The table below lists the density of states near the Fermi level, distance to the site's neighbours and change in volume per atom of 8 point defects in crystals that contain carbon, all calculated with PBEsol in VASP.

\begin{tabular}{lrrrrr}
\hline
crystal & crystal structure & defect & DOS within 0.4 eV of the Fermi level (states/eV per atom) & mean distance to neighbours (Å) & change in volume (\%) \\
\hline
HfC & rock salt & N-doped, cell of 32 atoms & 0.15 & 2.30 & -0.385 \\
ZrNb2C3 & P-3m1 & 8.33\% O & 0.29 & 2.36 & -0.013 \\
VAlC2 & P3m1 & Ti-doped, cell of 32 atoms & 0.32 & 2.10 & 0.840 \\
HfWC & P3m1 & F-doped, cell of 27 atoms & 0.47 & 2.36 & 1.267 \\
Ti2GaC & P6\_3/mmc & Cd-doped, cell of 32 atoms & 0.43 & 2.96 & 1.275 \\
TiNbAlC & P-6m2 & 25\% Sn & 0.37 & 2.99 & 1.649 \\
Hf4CN3 & R-3m & 16.7\% B & 0.28 & 2.33 & 2.420 \\
Si3C2 & R3m & 25\% B & 0.22 & 1.61 & 3.511 \\
\hline
\end{tabular}

Of the crystals in the table, F-doped HfWC has the highest density of states near the Fermi level, at 0.47 states/eV per atom, and N-doped HfC has the lowest density of states near the Fermi level, at 0.15 states/eV per atom. On the whole, the density of states near the Fermi level goes up with the distance to the site's neighbours: where the distance to the site's neighbours is larger, the density of states near the Fermi level tends to be higher too. The tendency does not hold everywhere. Compare TiNbAlC with 25% Sn and F-doped HfWC: the distance to the site's neighbours is 2.99 Å for TiNbAlC with 25% Sn and 2.36 Å for F-doped HfWC, while the density of states near the Fermi level is 0.37 states/eV per atom for TiNbAlC with 25% Sn and 0.47 states/eV per atom for F-doped HfWC, so the density of states near the Fermi level of TiNbAlC with 25% Sn is lower.